### Films with (100) faces that contain copper: density of states near the Fermi level, work function and surface energy from calculation

For 8 films with (100) faces that contain copper, the density of states near the Fermi level, work function and surface energy were calculated with PBEsol in VASP 6.6.1, and the table gathers the results.

```
crystal          crystal structure    film  DOS within 0.2 eV of the Fermi level (states/eV per atom)  work function (eV)  surface energy (J/m²)
Ni2Cu5(100)                   C2/m  12.3 Å                                                      0.604                4.68                   2.05
CoCu4(100)                    C2/m  14.6 Å                                                      0.786                4.78                   2.05
AlCu(100)                     C2/m  13.7 Å                                                      0.270                4.05                   1.56
Al4CuAu(100)                  I422   6.1 Å                                                      0.463                4.57                   1.26
YCuAs2(100)                 P4/nmm   3.9 Å                                                      0.265                4.38                   1.15
InCu2Au2Sn(100)               I4mm   6.0 Å                                                      0.448                4.60                   1.02
Cu2AgAuSn2(100)               I4mm   8.2 Å                                                      0.371                4.44                   0.93
LaCuSb2(100)                P4/nmm   4.3 Å                                                      0.437                4.11                   0.89
```

As a rule, though not without exceptions, the work function is larger where the density of states near the Fermi level is higher. One pair that goes against it is AlCu(100) and YCuAs2(100). Although AlCu(100) has the higher density of states near the Fermi level, 0.270 states/eV per atom compared with 0.265 states/eV per atom, its work function of 4.05 eV is smaller than the 4.38 eV of YCuAs2(100).